Point defects in crystals that contain nickel and their calculated maximum atomic spin moment and density of states near the Fermi level

Calculations with PBEsol in VASP have given us the maximum atomic spin moment and density of states near the Fermi level of 9 point defects in crystals that contain nickel, which are set out in the table below.

```
crystal    crystal structure                               defect  max. spin moment of an atom (μB)  DOS within 0.4 eV of the Fermi level (states/eV per atom)
TiNi4Mo                F-43m  Mo-on-Ti antisite, cell of 24 atoms                               0.2                                                       1.39
LaNi5                 P6/mmm           Pd-doped, cell of 36 atoms                               0.3                                                       1.07
HfCoNiSi2              I-4m2           Pd-doped, cell of 25 atoms                               0.3                                                       0.62
NiPt3             Cu3Au type  Ni-on-Pt antisite, cell of 32 atoms                               0.7                                                       1.49
Ni7Pt                   C2/m                             3.57% Pd                               0.7                                                       1.51
Co3NiB2                 Cmmm                             5.56% Pt                               1.0                                                       0.99
NiO                rock salt           Sb-doped, cell of 32 atoms                               1.3                                                       0.74
FeNiP                  P-62m                             11.1% As                               1.3                                                       0.65
CoNi                 WC type           Au-doped, cell of 36 atoms                               1.7                                                       1.15
```

Within this set, the density of states near the Fermi level does not follow the maximum atomic spin moment in any recognisable way. The largest maximum atomic spin moment in the table belongs to Au-doped CoNi (1.7 μB), and the smallest to the Mo-on-Ti antisite in TiNi4Mo (0.2 μB).